## Surface energy and mean nearest-neighbour distance for films with (100) faces

We calculated surface energy and mean nearest-neighbour distance for 11 films with (100) faces. The method was SevenNet-l3i5+D3(BJ). The program was SevenNet. The results are listed below.

```
crystal,crystal structure,film,surface energy (J/m²),mean nearest-neighbour distance (Å)
Cd3Br4F2(100),I4/mmm,8.1 Å,0.2,2.45
Na3Ag2Cl5(100),C2/m,5.7 Å,0.6,2.52
Bi2SeO2(100),I4/mmm,3.9 Å,0.6,2.31
Cs2NbCuSe4(100),Fddd,7.2 Å,0.8,2.69
Sr2Ca2BiSbO(100),I4mm,9.5 Å,0.8,2.76
ScTaO4(100),I-4m2,7.8 Å,1.0,1.95
MgGeO3(100),C2/m,16.0 Å,1.0,1.87
LiBeP(100),P4/nmm,7.2 Å,1.2,2.25
SiO2(100),Pna2_1,10.2 Å,2.2,1.59
Mg4ZnO5(100),C2/m,17.2 Å,3.3,2.04
Mg4NiO5(100),C2/m,4.3 Å,3.4,1.92
```

Crystals with a higher surface energy mostly have a smaller mean nearest-neighbour distance. Sr2Ca2BiSbO(100) and Cd3Br4F2(100) are one exception to this. The surface energy of Sr2Ca2BiSbO(100) is higher (0.8 J/m² against 0.2 J/m²). Its mean nearest-neighbour distance is larger (2.76 Å against 2.45 Å). A further case runs against the tendency. For Mg4ZnO5(100), the surface energy is 3.3 J/m², and for MgGeO3(100) it is 1.0 J/m². The mean nearest-neighbour distance of Mg4ZnO5(100) is larger, at 2.04 Å compared to 1.87 Å for MgGeO3(100). The mean nearest-neighbour distance ranges from 1.59 Å for SiO2(100) to 2.76 Å for Sr2Ca2BiSbO(100).